This table brings together 16 point defects in crystals that contain tin and reports their density of states near the Fermi level and defect formation energy, which we compute with PBE+D3(BJ) in VASP.

```
crystal     crystal structure                                                                                                 defect  DOS within 0.4 eV of the Fermi level (states/eV per atom)  defect formation energy (eV)
SnO                    P4/nmm                                                                       H interstitial, cell of 33 atoms                                                       0.07                         1.231
TiSnS4                   P2/m                                                                     S-on-Sn antisite, cell of 24 atoms                                                       0.13                         1.950
Hf3SnSe8                P-3m1                                                            Se vacancy (next to 3 Hf), cell of 35 atoms                                                       0.14                         1.984
W2MoSnS8                 P3m1                                                        S-on-W antisite (site 1 of 2), cell of 36 atoms                                                       0.14                         4.981
PtSnSe3S                 P3m1                                                                       S interstitial, cell of 25 atoms                                                       0.17                         1.514
Pt2SnSe6                  R-3                                                                    Pt-on-Se antisite, cell of 36 atoms                                                       0.20                         1.017
Sn2TeSeS2                P3m1  S-on-Sn antisite (next to 3 Se and 3 Te), −0.75% biaxial strain in the (0001) plane, cell of 24 atoms                                                       0.24                         1.218
Mo2Sn2SeS7                 Pm                                                      Se-on-Mo antisite (next to 6 S), cell of 24 atoms                                                       0.32                         3.408
NbSnS4                   P3m1                                                                      Sn interstitial, cell of 25 atoms                                                       0.34                         0.402
TaSnSe4                  P2/m                                                                      Sn interstitial, cell of 25 atoms                                                       0.34                         0.363
TiSn3Se8                 P2/m                                                             Se vacancy (site 1 of 3), cell of 23 atoms                                                       0.36                         0.834
TaSnS4                  P-3m1                                                      Sn-on-S antisite (next to 3 Ta), cell of 24 atoms                                                       0.37                         2.485
TiSnSe4                 P-3m1                                                                      Ti interstitial, cell of 25 atoms                                                       0.43                        -1.871
PtSnTe4                  P2/m                                                                    Sn-on-Pt antisite, cell of 24 atoms                                                       0.43                         0.982
VSnSe4                   P2/m                                                                      Cu interstitial, cell of 25 atoms                                                       0.48                        -0.256
TiSnTe4                  P2/m                                                                    Ti-on-Sn antisite, cell of 24 atoms                                                       0.56                        -1.397
```

- Crystals with a higher density of states near the Fermi level tend to have a lower defect formation energy.
- One exception involves the Sn-on-S antisite in TaSnS4 and the Pt-on-Se antisite in Pt2SnSe6. Although the Sn-on-S antisite in TaSnS4 has the higher density of states near the Fermi level, with 0.37 states/eV per atom against 0.20 states/eV per atom, its defect formation energy of 2.485 eV is higher than that of the Pt-on-Se antisite in Pt2SnSe6, 1.017 eV.
- The defect formation energy ranges from -1.871 eV for the Ti interstitial in TiSnSe4 to 4.981 eV for the S-on-W antisite in W2MoSnS8.

The calculations treat the defects as neutral and take the pure elements as the source and sink of exchanged atoms.